Calculated change in volume per atom and distance to the site's neighbours for a set of point defects in crystals that contain sulfur

We report change in volume per atom and distance to the site's neighbours of 10 point defects in crystals that contain sulfur, all computed with SevenNet-l3i5 using SevenNet 0.13.0.

| crystal | crystal structure | defect | change in volume (%) | mean distance to neighbours (Å) |
|---|---|---|---|---|
| Co3S4 | Fd-3m | 12.5% Te | 5.0 | 2.5191 |
| TaCu3S4 | P-43m | 12.5% Cl | 2.6 | 2.7300 |
| Na3AuS2 | R-3c | 12.5% As | 2.7 | 2.4390 |
| ZnS | P6_3mc | 16.7% Cl | 3.8 | 2.5509 |
| LiLaSO | P4/nmm | 12.5% Hf | -2.3 | 2.0600 |
| SiGeSe2S2 | C2 | Te-doped, cell of 36 atoms | 1.3 | 2.5412 |
| GeS2 | I-42d | 3.12% Te | 1.5 | 2.5818 |
| BaS | rock salt | 6.25% N | -1.8 | 3.0106 |
| Hf2S | P6_3/mmc | N-doped, cell of 24 atoms | -1.6 | 2.4286 |
| RuGeS | Pmn2_1 | Sn-doped, cell of 24 atoms | 1.6 | 2.6149 |

Extremes of distance to the site's neighbours: BaS with 6.25% N at 3.0106 Å and LiLaSO with 12.5% Hf at 2.0600 Å. The change in volume per atom appears unrelated to the distance to the site's neighbours within this set. Despite similar distances to the site's neighbours, 2.4390 Å and 2.4286 Å, the change in volume per atom of Na3AuS2 with 12.5% As (2.7 %) differs clearly from that of N-doped Hf2S (-1.6 %).